For 11 crystals of space group Amm2, the volume per atom and density were calculated with MACE-MPA-0 using MACE 0.3.16, and the results are given below. Mean atomic masses were taken from the formulas and did not come from the calculations.

| crystal | mean atomic mass (u) | volume per atom (Å³) | density (g/cm³) |
|---|---|---|---|
| Ti2TaPd3Si3 | 75.6 | 14.9 | 8.4 |
| Zr2HfVO8 | 45.0 | 11.3 | 6.6 |
| WSnO5 | 54.6 | 14.5 | 6.3 |
| K3TaNb2B2O12 | 34.9 | 13.7 | 4.2 |
| Ti3Al2Ni2Cu3 | 50.6 | 13.8 | 6.1 |
| BaSn2PbO6 | 67.8 | 14.5 | 7.8 |
| Fe6CoPd | 62.6 | 12.4 | 8.4 |
| TiCoSi4 | 36.5 | 12.8 | 4.8 |
| Co4Si3Ge | 49.1 | 11.5 | 7.1 |
| Al2In2Sb3As | 90.5 | 31.1 | 4.8 |
| Hf2Ga3Au3 | 144.6 | 17.6 | 13.7 |

- Of all entries, the volume per atom of Al2In2Sb3As was largest (31.1 Å³), and that of Zr2HfVO8 was smallest (11.3 Å³).
- A higher mean atomic mass generally went together with a larger volume per atom.
- Co4Si3Ge was an exception when compared with K3TaNb2B2O12. Its mean atomic mass was higher, 49.1 u against 34.9 u, and yet its volume per atom was smaller, 11.5 Å³ against 13.7 Å³.

The calculations did not settle whether every crystal listed can be made. Some are known only on paper.